Bulk modulus, elastic constant C33 and volume per atom of crystals of space group P6_3/mmc

Below, the bulk modulus, elastic constant C33 and volume per atom of 8 crystals of space group P6_3/mmc are shown. These values were obtained from MACE-MPA-0 calculations in MACE. The mean atomic mass is not a result of the calculations. It follows from the formula.

| crystal | mean atomic mass (u) | bulk modulus (GPa) | C33 (GPa) | volume per atom (Å³) |
|---|---|---|---|---|
| GdScIn | 105.68 | 56 | 135 | 26.46 |
| Zr2CrN | 62.11 | 73 | 105 | 16.01 |
| Cr2AlGe | 50.90 | 84 | 214 | 13.75 |
| Zr2TiN | 61.08 | 108 | 185 | 17.02 |
| Hf2AlC | 98.99 | 146 | 275 | 16.58 |
| W2GeC | 113.08 | 227 | 323 | 13.00 |
| HfTa3C2 | 124.23 | 250 | 399 | 14.26 |
| ZrMoN2 | 53.80 | 330 | 561 | 11.14 |

Of all entries, the bulk modulus of ZrMoN2 is highest (330 GPa). That of GdScIn is lowest (56 GPa). In most cases, a higher elastic constant C33 goes with a higher bulk modulus. Exceptions may occur. GdScIn is an exception. Its elastic constant C33 is higher than that of Zr2CrN (135 GPa against 105 GPa). Yet its bulk modulus, 56 GPa, is lower than that of Zr2CrN, 73 GPa.